Formation energy and Young's modulus of crystals that contain lead

The table lists the formation energy and Young's modulus of 13 crystals that contain lead, calculated with PET-OMat-S in UPET 0.3.1.

\begin{tabular}{lrrr}
\hline
crystal & structure & formation energy (eV/atom) & Young's modulus (GPa) \\
\hline
GeSnPbC & Pmm2 & 0.7694 & 49.60 \\
Cr3Mo3Pb2 & R32 & 0.5595 & 107.11 \\
GePb2 & P-3m1 & 0.2801 & 30.21 \\
Si14SnPb & P-42m & 0.1298 & 117.69 \\
AgPb & P4/nmm & 0.0321 & 39.67 \\
RhPb & NiAs type & -0.0497 & 97.25 \\
Ba2Mg4Pb3Sb & P-4m2 & -0.4223 & 44.82 \\
LaSn2Pb & P4/mmm & -0.5270 & 54.31 \\
MgPb3Se4 & Pm-3m & -0.6491 & 65.95 \\
Ti4AlPbC2 & P-6m2 & -0.6541 & 220.52 \\
HfTiPb2N4 & Cm & -0.6983 & 88.35 \\
RbPbI2Br & P4/mmm & -1.1718 & 17.58 \\
Cs2GePbCl6 & P4/mmm & -1.5869 & 28.02 \\
\hline
\end{tabular}

Of all the crystals listed, GeSnPbC has the highest formation energy (0.7694 eV/atom) and Cs2GePbCl6 the lowest (-1.5869 eV/atom). Sorting by formation energy does not bring the Young's modulus into any recognisable order for this set. Although MgPb3Se4 and Ti4AlPbC2 match closely in formation energy, at -0.6491 eV/atom and -0.6541 eV/atom, their Young's modulus is clearly different, 65.95 GPa against 220.52 GPa.